**Volumes per atom for a set of crystals of two elements**

This table holds calculated volumes per atom for 13 crystals of two elements. The calculations were done in VASP at the RPBE+D3 level. One column, the mean atomic mass, comes from the formula rather than from the calculations.

| crystal | structure | volume per atom (Å³) | mean atomic mass (u) |
|---|---|---|---|
| TiO2 | P4_2/mnm | 10.7 | 26.62 |
| HfO2 | P4_2/mnm | 12.7 | 70.16 |
| Ta2N | CdI2 type | 13.3 | 125.30 |
| Nb2N | P-3m1 | 13.5 | 66.61 |
| Eu2O3 | P-3m1 | 14.8 | 70.38 |
| TaS2 | P6_3/mmc | 19.4 | 81.69 |
| TiSe2 | CdI2 type | 22.2 | 68.60 |
| Au2Pb | cubic Laves | 22.9 | 200.38 |
| PdBi2 | C2/m | 25.6 | 174.79 |
| MoTe2 | P6_3/mmc | 25.8 | 117.05 |
| PbSe | rock salt | 30.5 | 143.09 |
| ErBi | rock salt | 32.7 | 188.12 |
| CsI | rock salt | 65.0 | 129.91 |

Of the crystals in the table, CsI has the largest volume per atom (65.0 Å³) and TiO2 the smallest (10.7 Å³). Crystals with a larger volume per atom mostly have a higher mean atomic mass as well. Compare TiSe2 with Ta2N. The volume per atom of TiSe2 is larger (22.2 Å³ against 13.3 Å³), while its mean atomic mass is lower (68.60 u against 125.30 u), contrary to the tendency. Another such case is CsI compared with Au2Pb. The volume per atom of CsI, 65.0 Å³, is larger than the 22.9 Å³ found for Au2Pb, yet the mean atomic mass of CsI (129.91 u) is lower than that of Au2Pb (200.38 u). The mean volume per atom is 12.7 Å³ for the 3 crystals that contain oxygen and 27.1 Å³ for all others.